**Films with (110) faces: band gap and ionisation energy**

Below are the band gap and ionisation energy of 8 films with (110) faces. All values were calculated with PBE using VASP 6.6.1.

<table>
<tr><th>crystal</th><th>crystal structure</th><th>film</th><th>band gap (eV)</th><th>ionisation energy (eV)</th></tr>
<tr><td>MgZnCd2S2O2(110)</td><td>Amm2</td><td>7.0 Å</td><td>1.467</td><td>5.6</td></tr>
<tr><td>BiVO4(110)</td><td>I4_1/amd</td><td>5.2 Å</td><td>3.197</td><td>7.7</td></tr>
<tr><td>In2SbP(110)</td><td>–</td><td>8 Å, Sb at the surface</td><td>0.637</td><td>4.3</td></tr>
<tr><td>AlAs(110)</td><td>zinc blende</td><td>8.0 Å</td><td>1.161</td><td>5.4</td></tr>
<tr><td>Ge(110)</td><td>Ia-3</td><td>5.0 Å, H-capped</td><td>1.312</td><td>4.9</td></tr>
<tr><td>RbKAu2(110)</td><td>Heusler</td><td>8.7 Å</td><td>0.752</td><td>3.6</td></tr>
<tr><td>Na2BrF(110)</td><td>P4/mmm</td><td>11.2 Å</td><td>4.427</td><td>6.5</td></tr>
<tr><td>SnC(110)</td><td>zinc blende</td><td>10.7 Å, H-capped</td><td>1.487</td><td>4.5</td></tr>
</table>

The band gap is largest for Na2BrF(110) and smallest for In2SbP(110), with values of 4.427 eV and 0.637 eV. Where the ionisation energy is higher, the band gap is usually larger too. The trend does not hold for AlAs(110) compared with SnC(110). With 5.4 eV against 4.5 eV, AlAs(110) has the higher ionisation energy, but its band gap of 1.161 eV is smaller than that of SnC(110), which is 1.487 eV.